Below are change in volume per atom, distance to the site's neighbours and density of states near the Fermi level of 19 point defects in crystals that contain tungsten. None of the values is measured. They were computed in VASP with PBEsol.

```
crystal       crystal structure                                           defect  change in volume (%)  mean distance to neighbours (Å)  DOS within 0.4 eV of the Fermi level (states/eV per atom)
WMo3N4                    P-6m2                        P-doped, cell of 32 atoms                  2.99                            2.305                                                       0.42
WMoN2                  P6_3/mmc                                         12.5% Sb                  2.27                            2.301                                                       0.41
WP2                      Cmc2_1                        S-doped, cell of 36 atoms                 -0.01                            2.161                                                       0.18
WN                      WC type                        C-doped, cell of 36 atoms                  0.11                            2.174                                                       0.48
Ta2W3CN4                  P-6m2                        O-doped, cell of 40 atoms                 -0.33                            2.233                                                       0.37
HfWCN                      P3m1                                            25% S                  5.47                            2.372                                                       0.35
Zr3W3C5                      Cm                                         16.7% Hf                 -0.39                            2.243                                                       0.36
W3Si5Ge                      Cm                       As-doped, cell of 27 atoms                  0.89                            2.661                                                       0.18
W7Mo                       C2/m                       Zr-doped, cell of 24 atoms                  1.05                            2.776                                                       0.47
TaW2N3                    P-6m2                                          16.7% O                 10.71                            2.418                                                       0.36
TaCo4W                    P-6m2                                         12.5% Fe                  0.30                            2.328                                                       1.37
NbAl2Ru2WMo2              P-4m2                                           25% Zn                 -0.19                            2.676                                                       0.92
Ti3Al11W2                  P4mm                                         4.55% Sn                  1.43                            2.836                                                       0.44
WMoC                      I-4m2                       Si-doped, cell of 30 atoms                  3.20                            2.333                                                       0.45
TaW3Si8                  P4/mmm                       Nb-doped, cell of 24 atoms                  0.98                            2.659                                                       0.23
Nb2WMoO8                   Pmmm                                         6.25% As                  5.73                            2.298                                                       0.44
WSi2                     I4/mmm  25% Ni, −3.6% biaxial strain in the (001) plane                  2.84                            2.602                                                       0.79
TaWN2                     P-6m2                        O-doped, cell of 36 atoms                  0.77                            2.279                                                       0.39
TiAl6W                     C2/m                       Ga-doped, cell of 24 atoms                 -0.06                            2.779                                                       0.30
```

Knowing the distance to the site's neighbours of a crystal here says little about its change in volume per atom. The 3 crystals that contain aluminium have a mean distance to the site's neighbours of 2.764 Å. The others average 2.384 Å.